The volume per atom and density of 9 crystals of space group Pmn2_1 were computed with MACE-MPA-0 in MACE 0.3.16. The table collects the results. The mean atomic mass follows directly from the formula and was not calculated.

```json
[
  {"crystal": "MnCu2SiS4", "mean atomic mass (u)": 42.3, "volume per atom (Å³)": 18.764, "density (g/cm³)": 3.743},
  {"crystal": "NbSO", "mean atomic mass (u)": 47.0, "volume per atom (Å³)": 15.679, "density (g/cm³)": 4.976},
  {"crystal": "CoNiSiGe", "mean atomic mass (u)": 54.6, "volume per atom (Å³)": 12.560, "density (g/cm³)": 7.217},
  {"crystal": "CoPdSiGe", "mean atomic mass (u)": 66.5, "volume per atom (Å³)": 14.003, "density (g/cm³)": 7.888},
  {"crystal": "FeCo2WP2", "mean atomic mass (u)": 69.9, "volume per atom (Å³)": 11.428, "density (g/cm³)": 10.159},
  {"crystal": "Al2NiPt", "mean atomic mass (u)": 76.9, "volume per atom (Å³)": 14.063, "density (g/cm³)": 9.085},
  {"crystal": "VWC", "mean atomic mass (u)": 82.3, "volume per atom (Å³)": 11.765, "density (g/cm³)": 11.611},
  {"crystal": "CoPtSiGe", "mean atomic mass (u)": 88.7, "volume per atom (Å³)": 14.285, "density (g/cm³)": 10.309},
  {"crystal": "HfPtGe2", "mean atomic mass (u)": 129.7, "volume per atom (Å³)": 18.241, "density (g/cm³)": 11.808}
]
```

There is a tendency for the mean atomic mass to increase with the density. Compare FeCo2WP2 and Al2NiPt. The density is 10.159 g/cm³ for FeCo2WP2 and 9.085 g/cm³ for Al2NiPt. The mean atomic mass of FeCo2WP2, 69.9 u, is nevertheless lower than that of Al2NiPt, 76.9 u. Al2NiPt is less dense than FeCo2WP2 despite its heavier atoms, because each atom takes up more room, at 14.063 Å³ against 11.428 Å³.